## Computed effective electron mass and band gap of crystals of four elements

Calculated here with r2SCAN+D3(BJ) in VASP: effective electron mass and band gap of 10 crystals of four elements, one row per crystal. Before these calculations, all crystal structures had been relaxed with r2SCAN. The mean atomic mass is not a calculated result but follows directly from the formula.

```
crystal      structure  electron mass (mₑ)  band gap (eV)  mean atomic mass (u)
InCdS2Br          C2/m                0.48          1.826                    74
Al2Ga3InAs6         Pm                0.08          1.034                    69
CsNaGe2Br6          Pm                0.58          3.354                    78
Si2Sn2Se7S          P1                0.86          2.027                    73
Cu2HgSiTe4        Ama2                0.07          0.296                   108
Cu2HgSiTe4        Aem2                0.06          0.357                   108
CsTlICl           P4mm                0.39          3.069                   125
Al5GaSb2As4         Cm                0.35          1.361                    62
AlGaInAs3           Pm                0.07          0.882                    73
Al2Ga2InAs5         Cm                0.08          1.277                    68
```

Looking down the band gap column, the values run from 0.296 eV for Cu2HgSiTe4 (Ama2) to 3.354 eV for CsNaGe2Br6. On the whole, effective electron mass and band gap rise together. Where the effective electron mass is larger, the band gap is mostly larger too. Compared with CsTlICl, InCdS2Br has a larger effective electron mass, 0.48 mₑ against 0.39 mₑ, and nevertheless a smaller band gap, 1.826 eV against 3.069 eV. Mean band gap: 0.893 eV for the 3 crystals that contain silicon, 1.829 eV for all others.